Defect formation energy and outward shift of the neighbours across a set of point defects in crystals that contain arsenic

This table collects calculated values for 15 point defects in crystals that contain arsenic. The properties shown are defect formation energy and outward shift of the neighbours, and every value comes from PBE calculations in VASP 6.6.1.

| crystal | crystal structure | defect | defect formation energy (eV) | mean outward shift of neighbours (Å) |
|---|---|---|---|---|
| Al2SbAs | R3m | As-on-Al antisite (next to 3 As and 1 Sb), cell of 28 atoms | 1.6 | 0.13 |
| AlGaSbAs | R3m | Ga vacancy, cell of 27 atoms | 2.0 | −0.35 |
| Zr5Bi3As | P6_3/mcm | As vacancy, cell of 35 atoms | 1.3 | −0.15 |
| Hf3As2S3 | P-62m | As vacancy, cell of 23 atoms | 1.6 | 0.23 |
| TaAsO5 | P4/nmm | Ta vacancy, cell of 27 atoms | 18.5 | −0.02 |
| Ta2Nb2AsP3 | Cm | As-on-P antisite (site 2 of 3), cell of 24 atoms | 0.9 | 0.04 |
| In8As7P | R3 | As-on-In antisite (site 1 of 4), cell of 32 atoms | 0.9 | −0.10 |
| Ga2In3As2P3 | R3m | Ga-on-In antisite (next to 3 As and 1 P), cell of 30 atoms | −0.4 | −0.14 |
| CdHgAsI | R3m | Hg vacancy, cell of 27 atoms | 0.9 | 0.21 |
| AlInSbAs | Pmm2 | Sb-on-Al antisite, cell of 32 atoms | 1.5 | 0.23 |
| Al5GaAs2N4 | P3m1 | As vacancy (site 1 of 2), cell of 35 atoms | −0.5 | −0.35 |
| Ga4In2As3N3 | P3m1 | Ga vacancy (site 4 of 4), cell of 35 atoms | 1.9 | 0.75 |
| Mg2ZnAsP | P3m1 | Zn-on-P antisite, cell of 30 atoms | 3.1 | 0.01 |
| Al4Sb2AsP | Pm | As-on-P antisite, cell of 32 atoms | 0.1 | 0.07 |
| NaCuAs | P6_3/mmc | Cu-on-As antisite, cell of 24 atoms | 1.8 | 0.07 |

Sorting the crystals by outward shift of the neighbours does not bring any order into the defect formation energy. In this table, the two properties are not clearly related. Among these crystals, the defect formation energy is highest for the Ta vacancy in TaAsO5, where it reaches 18.5 eV. It is lowest for the As vacancy in Al5GaAs2N4, at −0.5 eV.

The defects here are neutral, and their energies are given for atoms exchanged with the pure elements.